We calculated the band gap, effective electron mass and effective hole mass for 9 crystals that contain aluminium with BLYP in SIESTA. The results are given in the table. Before these calculations, the crystal structures had been relaxed with PBE. The mean atomic mass in the table was not a result of the calculations but followed directly from the formula. As is usual for BLYP, the calculated band gaps were likely smaller than measured ones.

```
crystal,band gap (eV),electron mass (mₑ),mean atomic mass (u),hole mass (mₑ)
Al4GaAs4P (R3m),1.339,0.107,50.83,0.218
AlGaIn2N4 (Cm),0.910,0.119,47.80,0.328
Al2Ga3AsP4 (R3m),1.385,0.126,46.20,0.226
Al4P3N (R3m),0.534,0.206,26.86,0.380
AlGaO3 (C2/m),3.039,0.324,28.94,4.059
BaAl2SnO6 (R3),1.827,0.335,40.60,1.399
ScAlGa2O6 (R3),3.374,0.370,30.74,2.173
Al2GeSnO6 (R3),1.214,0.725,34.13,1.913
AlBO3 (R-3c),6.031,0.879,17.16,1.341
```

The largest effective electron mass in the table belonged to AlBO3, at 0.879 mₑ, while Al4GaAs4P had the smallest effective electron mass, at 0.107 mₑ. Crystals with a higher mean atomic mass mostly had a smaller effective electron mass, though the tendency was not strict. Comparing Al2GeSnO6 with Al4P3N gave a counterexample. The mean atomic mass of Al2GeSnO6, 34.13 u, was higher than that of Al4P3N, 26.86 u, whereas its effective electron mass, 0.725 mₑ, was larger than the 0.206 mₑ found for Al4P3N.